**Copper vacancies, computed maximum atomic spin moment, maximum shift of a host atom, defect formation energy and density of states near the Fermi level**

6 copper vacancies are listed below with their maximum atomic spin moment, maximum shift of a host atom, defect formation energy and density of states near the Fermi level. All values were calculated with PBEsol in the unnamed plane-wave code.

| crystal | crystal structure | defect | max. spin moment of an atom (μB) | max. shift of a host atom (Å) | defect formation energy (eV) | DOS within 0.4 eV of the Fermi level (states/eV per atom) |
|---|---|---|---|---|---|---|
| FeCu2Se2S | P3m1 | Cu vacancy (next to 3 S), cell of 35 atoms | 2.5 | 0.176 | 0.943 | 0.6 |
| Cr2CuS4 | spinel | Cu vacancy, cell of 27 atoms | 2.4 | 0.112 | 1.198 | 0.4 |
| AlCoCu2 | R-3m | Cu vacancy, cell of 35 atoms | 1.7 | 0.045 | 1.299 | 0.7 |
| Co3CuN | Pm-3m | Cu vacancy, cell of 34 atoms | 1.3 | 0.013 | 1.400 | 1.1 |
| CoCuPt2 | Pmmm | Cu vacancy, cell of 31 atoms | 2.1 | 0.039 | 1.411 | 1.0 |
| In2CuO4 | spinel | Cu vacancy, cell of 27 atoms | 0.8 | 0.173 | 2.987 | 0.6 |

The Cu vacancy in FeCu2Se2S has the largest maximum atomic spin moment in the table (2.5 μB), and the Cu vacancy in In2CuO4 has the smallest maximum atomic spin moment (0.8 μB). In most cases, the maximum atomic spin moment is smaller where the defect formation energy is higher. The Cu vacancy in CoCuPt2 has a higher defect formation energy than the Cu vacancy in AlCoCu2 (1.411 eV against 1.299 eV). Its maximum atomic spin moment is nevertheless larger: 2.1 μB against 1.7 μB. The Cu vacancy in Co3CuN and the Cu vacancy in CoCuPt2 have nearly the same defect formation energy (1.400 eV and 1.411 eV) but clearly different maximum atomic spin moment (1.3 μB and 2.1 μB). Defects are neutral. Energies refer to atoms exchanged with the pure elements.